We calculated the mean nearest-neighbour distance, elastic constant C33 and bulk modulus of 10 crystals of space group P-3m1 with MACE-MPA-0, using MACE. The results are summarized in the table.

| crystal | mean nearest-neighbour distance (Å) | C33 (GPa) | bulk modulus (GPa) |
|---|---|---|---|
| LiNiSn2 | 2.6480 | 45.57 | 37.4 |
| MnCdTe2 | 2.9621 | 70.22 | 48.2 |
| GeSn2S3 | 2.8379 | 87.68 | 62.6 |
| Ba2Li2Mg2O5 | 2.2804 | 178.38 | 86.0 |
| ScNiAu2O4 | 2.0407 | 317.83 | 114.8 |
| Sr3TiNb2O9 | 2.1724 | 263.74 | 169.8 |
| YScTi2O6 | 2.0394 | 248.63 | 175.5 |
| ScAl3O6 | 1.9090 | 300.80 | 195.7 |
| Hf2TiC2N | 2.2470 | 462.86 | 247.5 |
| Hf3Nb2MoN6 | 2.2297 | 322.66 | 263.4 |

As a rule, the bulk modulus is lower where the mean nearest-neighbour distance is larger, though the trend is not strict. Compare Hf2TiC2N with ScNiAu2O4: the mean nearest-neighbour distance is 2.2470 Å for Hf2TiC2N and 2.0407 Å for ScNiAu2O4, so Hf2TiC2N has the larger mean nearest-neighbour distance. Its bulk modulus, however, is higher, 247.5 GPa against 114.8 GPa. For Ba2Li2Mg2O5 and Hf2TiC2N, the mean nearest-neighbour distance is almost the same (2.2804 Å against 2.2470 Å), whereas the bulk modulus differs clearly (86.0 GPa against 247.5 GPa).